The table below lists the outward shift of the neighbours and maximum shift of a host atom of 17 point defects in crystals that contain yttrium, all calculated with PET-OMat-S in UPET.

```
crystal       crystal structure                                                                      defect  mean outward shift of neighbours (Å)  max. shift of a host atom (Å)
YNbC2                      R-3m                                          Nb-on-Y antisite, cell of 28 atoms                                 −0.14                          0.139
YScTa2O8                     P2                                  Ta vacancy (site 1 of 2), cell of 23 atoms                                  0.36                          0.976
Y2Al4FeGe2               I4/mmm                                                 Y vacancy, cell of 35 atoms                                 −0.05                          0.091
YAl2N3                    P-3m1                                                 Y vacancy, cell of 23 atoms                                  0.08                          0.095
YAlSi                      Cmcm                                          Y-on-Al antisite, cell of 36 atoms                                  0.08                          0.093
YAlPd                     P-62m                                                Al vacancy, cell of 26 atoms                                  0.02                          0.246
Y6AlInN8                   C2/m                                   Y vacancy (site 3 of 3), cell of 31 atoms                                  0.17                          0.347
Y2Mn2O7                   Fd-3m                                                 Y vacancy, cell of 43 atoms                                  0.01                          0.187
Y3Al2GaIn2N8                 Cm                    N vacancy (next to 2 Al, 1 Ga and 3 Y), cell of 31 atoms                                  0.03                          0.488
YSc2N3                    P-3m1                            Y-on-Sc antisite (site 2 of 3), cell of 36 atoms                                  0.06                          0.065
YVO4                   I4_1/amd                                           V-on-Y antisite, cell of 36 atoms                                 −0.05                          0.408
Y2CS                       R-3m                                           C-on-S antisite, cell of 28 atoms                                 −0.15                          0.154
YMgAuPb                   I-4m2  Mg-on-Pb antisite, −1% biaxial strain in the (001) plane, cell of 32 atoms                                 −0.01                          0.250
NaYS2                      R-3m                                          Na-on-Y antisite, cell of 28 atoms                                  0.12                          0.122
Y2Sc2InN5                  C2/m                                          Y-on-Sc antisite, cell of 30 atoms                                  0.07                          0.080
YAlO3                       R32                                                 Y vacancy, cell of 39 atoms                                  0.19                          0.778
YNiBi                     I-4m2  Ni-on-Bi antisite, +2% biaxial strain in the (001) plane, cell of 24 atoms                                  0.01                          0.105
```

The maximum shift of a host atom and the outward shift of the neighbours do not appear to be connected in any evident way here. The 4 crystals that contain oxygen have a mean maximum shift of a host atom of 0.587 Å, the others one of 0.175 Å.